Volume per atom, transverse speed of sound and Young's modulus of crystals of space group Pmm2

For 10 crystals of space group Pmm2, we calculated the volume per atom, transverse speed of sound and Young's modulus with EAM, using LAMMPS. The results are collected in the table below. The mean atomic mass is given for reference and follows from the formula, not from the calculations.

<table>
<tr><th>crystal</th><th>volume per atom (Å³)</th><th>mean atomic mass (u)</th><th>transverse speed of sound (km/s)</th><th>Young's modulus (GPa)</th></tr>
<tr><td>FeCo2Ni4Cu</td><td>11.16</td><td>59</td><td>2.81</td><td>182.5</td></tr>
<tr><td>FeCoNi2</td><td>11.15</td><td>58</td><td>2.71</td><td>168.6</td></tr>
<tr><td>Fe3Co4Ni5</td><td>11.17</td><td>58</td><td>2.67</td><td>163.4</td></tr>
<tr><td>FeCo2Ni</td><td>11.15</td><td>58</td><td>2.55</td><td>151.5</td></tr>
<tr><td>Fe3Ni4Pd4Pt</td><td>12.67</td><td>85</td><td>2.21</td><td>147.8</td></tr>
<tr><td>Ag2AuPd</td><td>16.30</td><td>130</td><td>1.70</td><td>104.9</td></tr>
<tr><td>NiAg3</td><td>15.92</td><td>96</td><td>1.89</td><td>96.8</td></tr>
<tr><td>Cu2AgAu</td><td>14.73</td><td>108</td><td>1.65</td><td>91.7</td></tr>
<tr><td>AgPtMo2</td><td>16.68</td><td>124</td><td>1.61</td><td>89.0</td></tr>
<tr><td>TiAlAg6</td><td>17.21</td><td>90</td><td>1.87</td><td>83.2</td></tr>
</table>

Crystals with a higher transverse speed of sound tend to have a higher Young's modulus as well, although the trend is not strict. TiAlAg6 runs against this trend. Its transverse speed of sound is higher than that of Cu2AgAu (1.87 km/s against 1.65 km/s), yet its Young's modulus is lower (83.2 GPa against 91.7 GPa). The 5 crystals that contain iron have a mean Young's modulus of 162.8 GPa, the others one of 93.1 GPa.